## Computed maximum atomic spin moment, formation energy and band gap of crystals that contain manganese

This table gives the maximum atomic spin moment, formation energy and band gap of 9 crystals that contain manganese. The values are results of calculations with PBEsol in VASP.

| crystal | structure | max. spin moment of an atom (μB) | formation energy (eV/atom) | band gap (eV) |
|---|---|---|---|---|
| MnFe3Co2 | P-3m1 | 2.5 | 0.056 | 0.0 |
| MnNiTe2 | R-3m | 3.7 | -0.003 | 0.0 |
| MnFe2Pd5Pt2 | P4mm | 3.7 | -0.062 | 0.0 |
| Mn3GaCo4 | I4/mmm | 2.7 | -0.103 | 0.0 |
| MnZnSe2 | Cm | 4.1 | -0.473 | 1.0 |
| NaLiMn3O6 | C2 | 3.5 | -1.814 | 0.2 |
| Na6Mn2AsPC2O14 | Pm | 4.5 | -1.828 | 1.4 |
| Na2MnF6 | Fm-3m | 2.7 | -2.569 | 2.4 |
| La2Mn2O7 | Fd-3m | 2.8 | -2.588 | 0.8 |

An inverse trend is visible. Crystals with a higher formation energy mostly show a smaller band gap. Na6Mn2AsPC2O14 is an exception. Its formation energy is higher than that of La2Mn2O7 (-1.828 eV/atom against -2.588 eV/atom). Yet its band gap, 1.4 eV, is larger than that of La2Mn2O7, 0.8 eV. A similar formation energy does not imply a similar band gap. For NaLiMn3O6 the values are -1.814 eV/atom and 0.2 eV. For Na6Mn2AsPC2O14 they are -1.828 eV/atom and 1.4 eV. Of the crystals listed, 3 contain sodium. Their mean band gap is 1.3 eV. The mean for the remainder is 0.3 eV.